Effective electron mass and minimum direct gap of crystals of three elements

We calculated effective electron mass and minimum direct gap for 15 crystals of three elements. The method was BLYP, and the program was SIESTA. The geometries used here were relaxed with PBEsol first. The formula of each crystal fixes its mean atomic mass. The calculations play no part in it.

| crystal | structure | electron mass (mₑ) | minimum direct gap (eV) | mean atomic mass (u) |
|---|---|---|---|---|
| Lu2Cl3F3 | P-6m2 | 1.01 | 4.3 | 64 |
| Y2Cl3F3 | P-6m2 | 1.00 | 4.2 | 43 |
| ZrTiO4 | P2/c | 0.69 | 2.9 | 34 |
| Hf3GeO8 | Pmm2 | 0.47 | 2.1 | 61 |
| MgSiO3 | R-3 | 0.40 | 6.4 | 20 |
| ScInO3 | R32 | 0.37 | 3.2 | 42 |
| Mg2SnO4 | P-3m1 | 0.33 | 2.2 | 33 |
| Si4SnC5 | I-4m2 | 0.31 | 1.5 | 29 |
| HfSnO4 | P-4m2 | 0.30 | 2.0 | 60 |
| Hf3Sn3N8 | R3 | 0.29 | 1.3 | 72 |
| AlInO3 | R32 | 0.28 | 2.9 | 38 |
| HfSn3O8 | Pmmm | 0.25 | 1.4 | 55 |
| MgPb6Se7 | R-3m | 0.22 | 0.5 | 130 |
| GeSn3O8 | Pmmm | 0.16 | 0.5 | 46 |
| GaAlAs2 | P-4m2 | 0.08 | 1.1 | 62 |

The mean minimum direct gap is 1.5 eV among the 6 crystals that contain tin. It is 3.1 eV among the others. Sorting by the effective electron mass roughly sorts the crystals by the minimum direct gap as well, in the same direction. One exception involves Si4SnC5 and AlInO3. Of the two, Si4SnC5 has the larger effective electron mass, 0.31 mₑ to 0.28 mₑ. Its minimum direct gap, at 1.5 eV, is smaller than the 2.9 eV of AlInO3.